Let's look at 10 crystals that contain antimony. We use VASP 6.6.1 with PBEsol to calculate their minimum direct gaps, and the table sums them up. We don't relax the structures in these runs. That step uses PBE, a different method, and happens first. The mean atomic mass in the table doesn't come from the calculations. We get it straight from the formula.

```
crystal            mean atomic mass (u)  minimum direct gap (eV)
AlGa2SbAs2 (Imm2)                    73                     0.18
Al2SbAs (P3m1)                       63                     0.22
Al2SbAs (R3m)                        63                     0.34
Na3SbSe4 (I-43m)                     63                     0.92
Au2BiSbSe4 (Cc)                     130                     0.99
Al5SbAs3P (Imm2)                     51                     1.03
Li3Sb (Fm-3m)                        36                     2.27
SiSb2O5 (Cmc2_1)                     44                     2.73
BaSb2O6 (P-31m)                      53                     2.96
Li2TaSbO6 (R-3)                      41                     3.23
```

Of all these crystals, AlGa2SbAs2 shows the smallest minimum direct gap at 0.18 eV, while Li2TaSbO6 reaches 3.23 eV, the largest minimum direct gap here. If we compare any two crystals, the one with the higher mean atomic mass most often has the smaller minimum direct gap. Compare Au2BiSbSe4 with Al2SbAs (P3m1). With 130 u against 63 u, Au2BiSbSe4 has the higher mean atomic mass, yet its minimum direct gap of 0.99 eV comes out larger than the 0.22 eV we find for Al2SbAs (P3m1). If we split the table, the 3 crystals that contain oxygen average 2.97 eV in minimum direct gap, while the rest average 0.85 eV.